Calculated band gap and effective electron mass of crystals of space group R3m that contain oxygen

For 6 crystals of space group R3m that contain oxygen, the band gap and effective electron mass given below were calculated with WC using SIESTA. Structural relaxation preceded the calculations and was done with PBEsol. Mean atomic masses derive from the formulas, not from the calculations.

| crystal | mean atomic mass (u) | band gap (eV) | electron mass (mₑ) |
|---|---|---|---|
| AlGaO3 | 28.94 | 2.6 | 0.324 |
| MgScGaO4 | 29.00 | 3.2 | 0.413 |
| MgAlInO4 | 32.87 | 2.5 | 0.301 |
| MgGa4CdO8 | 38.83 | 1.4 | 0.213 |
| Ga2CdO4 | 45.12 | 1.5 | 0.202 |
| AlBiO3 | 56.79 | 0.7 | 1.323 |

The band gap broadly runs against the mean atomic mass: crystals whose mean atomic mass is higher mostly have a smaller band gap. Although the mean atomic mass of MgScGaO4 is higher than that of AlGaO3 (29.00 u against 28.94 u), its band gap is larger (3.2 eV against 2.6 eV). Crystals that contain magnesium, 3 in number, average a band gap of 2.4 eV, the others 1.6 eV. The largest band gap, 3.2 eV, belongs to MgScGaO4, the smallest, 0.7 eV, to AlBiO3. Band gaps calculated with WC are usually smaller than measured ones. Calculations of this kind do not show whether all of these crystals can be made, and some exist only on paper.